## Computed mean nearest-neighbour distance and density of crystals with the Heusler structure

We calculated the mean nearest-neighbour distance and density of 13 crystals with the Heusler structure. The method was SCAN, and the program was GPAW. The results are in the table. We did not calculate the mean atomic mass. We read it off the chemical formula.

```
crystal  mean nearest-neighbour distance (Å)  density (g/cm³)  mean atomic mass (u)
KNa2P                                   3.10              2.1                  29.0
KNa2As                                  3.17              2.7                  40.0
KNa2Sb                                  3.33              3.0                  51.7
LiGa2Ru                                 2.59              7.7                  61.9
ScInNi2                                 2.68              7.8                  69.3
LiSc2Pt                                 2.84              6.9                  73.0
KNa2Bi                                  3.40              4.0                  73.5
LiZn2Pt                                 2.59             10.3                  83.2
LiY2Pt                                  3.03              7.3                  95.0
TaAlRu2                                 2.65             11.9                 102.5
TiTaRu2                                 2.69             12.0                 107.7
Sr2CdHg                                 3.44              6.5                 122.1
LiLu2Pt                                 2.94             11.8                 138.0
```

- We saw a tendency in the table. Where the density was higher, the mean nearest-neighbour distance was mostly smaller.
- An exception appeared with Sr2CdHg. Its density of 6.5 g/cm³ exceeded the 2.1 g/cm³ of KNa2P. Its mean nearest-neighbour distance of 3.44 Å was nonetheless larger than that of KNa2P, which was 3.10 Å.
- Consider KNa2P 3.10 Å, KNa2As 3.17 Å, KNa2Sb 3.33 Å, KNa2Bi 3.40 Å. Only one element changed, moving down a group. The mean nearest-neighbour distance increased every time.